Below are 8 crystals of space group P1 with their lattice parameter b and lattice parameter a. All values were calculated in SIESTA at the PBE+D3 level.

```
crystal        b (Å)   a (Å)
AlInP6O18     7.3422  6.4792
Mg2Zn4CdSnO8  6.6287  5.8918
SiGe3As4O2    6.2237  6.1357
Si3GeAs4O2    6.1161  6.1271
Si2SnS5O      6.0342  5.4898
Si2SnS2O4     5.8344  5.0228
Si2SnS3O3     5.7417  5.4252
Zn4Si2GeSnN8  5.4633  5.2254
```

The lattice parameter a broadly follows the lattice parameter b: a larger lattice parameter b usually comes with a larger lattice parameter a. Mg2Zn4CdSnO8 goes against this: its lattice parameter b is larger than that of SiGe3As4O2 (6.6287 Å against 6.2237 Å), yet its lattice parameter a of 5.8918 Å is smaller than the 6.1357 Å of SiGe3As4O2. Range of lattice parameter a: from 5.0228 Å for Si2SnS2O4 up to 6.4792 Å for AlInP6O18. Taking only the 5 crystals that contain tin gives a mean lattice parameter a of 5.4110 Å. All other entries give 6.2473 Å.